Using GPAW with r2SCAN, the work function and density of states near the Fermi level were calculated for 8 films that contain silicon, and the results are collected in the table below. Before these calculations, the crystal structures were relaxed with PBE, which is another method.

```
crystal,crystal structure,film,work function (eV),DOS within 0.2 eV of the Fermi level (states/eV per atom)
WSiAs(001),–,"8 Å, As at the surface",4.98,0.71
HfNi4Si2Ge(001),–,"12 Å, Hf at the surface",3.41,0.47
CaAlSi(11-20),P-6m2,4.2 Å,3.85,0.98
ZrSi2(001),Cmcm,5.5 Å,4.32,0.47
Ni2RuSi6(100),I4/mmm,5.8 Å,5.00,0.43
TiCoSi(100),Pnma,9.2 Å,4.91,0.70
PdPtSi2(100),Pmn2_1,3.5 Å,5.02,0.62
MoSiGe(001),Cmcm,7.0 Å,4.27,0.67
```

In this table, there is no clear relation between the work function and the density of states near the Fermi level. Among these crystals, the density of states near the Fermi level is highest for CaAlSi(11-20) (0.98 states/eV per atom) and lowest for Ni2RuSi6(100) (0.43 states/eV per atom).